Computed distance to the site's neighbours and change in volume per atom of bismuth-doped crystals

The table lists distance to the site's neighbours and change in volume per atom for 13 bismuth-doped crystals. All values were calculated with PBE+D3(BJ) in the unnamed code.

\begin{tabular}{lrrrr}
\hline
crystal & crystal structure & defect & mean distance to neighbours (Å) & change in volume (\%) \\
\hline
ZrGeTe4 & Cmc2\_1 & Bi-doped, cell of 36 atoms & 3.03 & -0.548 \\
Ga2TeSe & P-6m2 & Bi-doped, cell of 32 atoms & 2.74 & -0.116 \\
GaSe & R3m & Bi-doped, +2\% biaxial strain in the (0001) plane, cell of 28 atoms & 2.68 & -0.098 \\
HfSe2 & CdI2 type & Bi-doped, cell of 27 atoms & 3.00 & 0.360 \\
AgSbI4 & P3m1 & Bi-doped, cell of 24 atoms & 3.16 & 0.653 \\
ZrSn2SeS5 & P3m1 & Bi-doped, cell of 36 atoms & 3.06 & 0.694 \\
NbSn2Se2S4 & P3m1 & Bi-doped, cell of 36 atoms & 3.05 & 0.707 \\
TiSn2Se3S3 & P3m1 & Bi-doped, cell of 36 atoms & 2.75 & 0.904 \\
WSeS & P-6m2 & Bi-doped, cell of 48 atoms & 2.87 & 1.186 \\
MgZnCl4 & C2/m & Bi-doped, +1.6\% biaxial strain in the (100) plane, cell of 36 atoms & 2.85 & 1.310 \\
TaWSe2S2 & P3m1 & Bi-doped, cell of 24 atoms & 2.90 & 1.558 \\
GaS & P6\_3mc & Bi-doped, cell of 48 atoms & 2.75 & 2.381 \\
In4TeSe2S & P3m1 & Bi-doped, cell of 32 atoms & 2.85 & 2.841 \\
\hline
\end{tabular}

- Distance to the site's neighbours ranges from 2.68 Å for Bi-doped GaSe up to 3.16 Å for Bi-doped AgSbI4.
- Sorting the table by change in volume per atom leaves the distance to the site's neighbours without any clear pattern.
- The 3 crystals that contain gallium have a mean distance to the site's neighbours of 2.72 Å, the others one of 2.95 Å.